### Bulk modulus and Young's modulus for a set of crystals of three elements

Listed below are 9 crystals of three elements with their bulk modulus and Young's modulus. The values were calculated in the unnamed code at the PBE+U level. The mean atomic mass was taken from the formula and was not calculated.

| crystal | structure | mean atomic mass (u) | bulk modulus (GPa) | Young's modulus (GPa) |
|---|---|---|---|---|
| HfGeO4 | Cmmm | 53 | 205.4 | 277.49 |
| PbTiO3 | cubic perovskite | 61 | 172.1 | 232.42 |
| HfPbO3 | cubic perovskite | 87 | 162.0 | 216.25 |
| PbZrO3 | cubic perovskite | 69 | 155.9 | 199.54 |
| SnPbO3 | cubic perovskite | 75 | 146.1 | 203.18 |
| TiSiO4 | F-43m | 23 | 111.2 | 72.05 |
| SrCeO3 | P3m1 | 55 | 103.2 | 75.23 |
| Zn4TeSe3 | P-43m | 78 | 52.0 | 65.12 |
| Zn4Te3Se | P-43m | 90 | 45.5 | 58.80 |

The calculated bulk modulus was highest for HfGeO4 (205.4 GPa) and lowest for Zn4Te3Se (45.5 GPa). In most cases, a higher Young's modulus went with a higher bulk modulus. The tendency did not hold for SnPbO3 and PbZrO3. SnPbO3 had a Young's modulus of 203.18 GPa and a bulk modulus of 146.1 GPa, while PbZrO3 had 199.54 GPa and 155.9 GPa, so the higher Young's modulus came with the lower bulk modulus. A mean bulk modulus of 159.0 GPa was found for the 4 crystals that contain lead, compared with 103.5 GPa for the remaining ones.